# Computed surface energy, ionisation energy, minimum direct gap and electron affinity of films with (110) faces

Listed: 7 films with (110) faces, with their surface energy, ionisation energy, minimum direct gap and electron affinity from r2SCAN calculations in GPAW.

| crystal | crystal structure | film | surface energy (J/m²) | ionisation energy (eV) | minimum direct gap (eV) | electron affinity (eV) |
|---|---|---|---|---|---|---|
| Cs2Te3(110) | Cmc2_1 | 20.6 Å | 0.15 | 4.121 | 0.93 | 3.19 |
| Sr2SeS(110) | P4/mmm | 9.3 Å | 0.42 | 4.739 | 2.93 | 1.81 |
| Mg2Ge(110) | antifluorite | 13.5 Å | 0.87 | 3.978 | 0.75 | 3.33 |
| Cs2PtBr6(110) | Fm-3m | 15.0 Å | 0.12 | 6.652 | 1.55 | 5.10 |
| InSb(110) | zinc blende | 9.2 Å | 0.44 | 4.796 | 1.09 | 3.80 |
| CdSe(110) | zinc blende | 4.3 Å | 0.31 | 5.976 | 2.25 | 3.73 |
| TiRuTe(110) | half-Heusler | 4.3 Å | 1.34 | 4.071 | 0.45 | 3.81 |

Surface energy: maximum 1.34 J/m² (TiRuTe(110)), minimum 0.12 J/m² (Cs2PtBr6(110)). Crystals with a higher surface energy mostly have a lower ionisation energy. Counterexample: InSb(110) and Cs2Te3(110). Surface energy: 0.44 J/m² and 0.15 J/m². Ionisation energy: 4.796 eV and 4.121 eV. So InSb(110) has the higher surface energy and yet the higher ionisation energy.